The table lists the elastic constant C44 and Poisson's ratio of 13 crystals that contain aluminium, calculated with SevenNet-0 in SevenNet 0.13.0.

\begin{tabular}{lrrr}
\hline
crystal & structure & C44 (GPa) & Poisson's ratio \\
\hline
Al3Ni & Cu3Au type & 19 & 0.41 \\
ScMn2AlAs & I4mm & 20 & 0.38 \\
YAlN2 & P3m1 & 23 & 0.38 \\
Al2In4Sb5As & P3m1 & 13 & 0.36 \\
AlBPN & P3m1 & 33 & 0.35 \\
Al3InC2O2 & P3m1 & 51 & 0.34 \\
AlGa2SbP2 & P3m1 & 21 & 0.34 \\
Zr2AlC & P6\_3/mmc & 49 & 0.33 \\
Al2GaInO6 & R32 & 66 & 0.33 \\
LaTiAl2O6 & P-3m1 & 110 & 0.33 \\
AlGaInN3 & I4mm & 81 & 0.31 \\
Sc3AlN4 & R-3m & 106 & 0.29 \\
Sr2NbAlO6 & P4/mmm & 96 & 0.25 \\
\hline
\end{tabular}

The elastic constant C44 and the Poisson's ratio largely move in opposite directions. LaTiAl2O6 breaks the pattern relative to AlGaInN3. Its elastic constant C44 is higher (110 GPa against 81 GPa), and still its Poisson's ratio is higher (0.33 against 0.31). Crystals that contain oxygen (4 of them) reach a mean Poisson's ratio of 0.31, against 0.35 for the rest.